This table holds 11 crystals that contain silicon. The shear modulus and bulk modulus shown for each were calculated with rigid-ion Morse in LAMMPS 22 Jul 2025.

```
crystal,shear modulus (GPa),bulk modulus (GPa)
Si2GeO6 (C2),32.11,28
Ba6SiSnO10 (I-42m),31.97,57
TiSiO4 (F-43m),34.41,109
TiSiO4 (I-4),34.39,109
Mg2TiSiO6 (Cm),63.33,123
Mg4SiSnO8 (F-43m),57.56,149
Sc2Si2O7 (C2/m),84.29,174
SiSn3O8 (P2/m),115.02,232
SiSn3O8 (C2/m),119.75,233
Ti2SiSnO8 (Pmmm),110.56,242
Si2GeSnO8 (P-1),137.90,274
```

The highest bulk modulus in the table belongs to Si2GeSnO8 (274 GPa), the lowest to Si2GeO6 (28 GPa). On the whole, bulk modulus rises with shear modulus in this table, though not in every case. Not every pair fits. The bulk modulus of Si2GeO6 is lower than that of Ba6SiSnO10 (28 GPa against 57 GPa), although the shear modulus of Si2GeO6 is higher (32.11 GPa against 31.97 GPa). The 6 crystals that contain tin have a mean bulk modulus of 198 GPa. For the others the mean is 109 GPa.